Calculated elastic constant C44 and shear modulus for crystals of space group P4/mmm

The table lists elastic constant C44 and shear modulus for 10 crystals of space group P4/mmm, all calculated at the SevenNet-0 level with SevenNet.

```
crystal     C44 (GPa)  shear modulus (GPa)
PrLuSn6          13.8                 5.64
Ta3Nb             6.2                10.56
In2SbP           18.7                26.25
BaCaRu2O6        51.4                44.79
Fe3CoNi2         84.5                51.26
ZnAlFe2Co4      101.5                68.60
Ba2TiPbO6        73.5                75.74
Ba2ZrHfO6        85.7                92.58
YSc2InN4         94.6                93.68
Ba2HfTiO6        98.7                97.97
```

Between PrLuSn6 (5.64 GPa) and Ba2HfTiO6 (97.97 GPa) lies the whole spread of shear modulus in this table. Sorting by shear modulus puts the crystals roughly, but not strictly, in order of rising elastic constant C44.

Not every pair fits. Ba2ZrHfO6 has 92.58 GPa for the shear modulus and ZnAlFe2Co4 has 68.60 GPa, but the elastic constant C44 of Ba2ZrHfO6 (85.7 GPa) is lower than that of ZnAlFe2Co4 (101.5 GPa). Splitting the table, the 4 crystals that contain barium give a mean shear modulus of 77.77 GPa, and the remaining ones 42.66 GPa.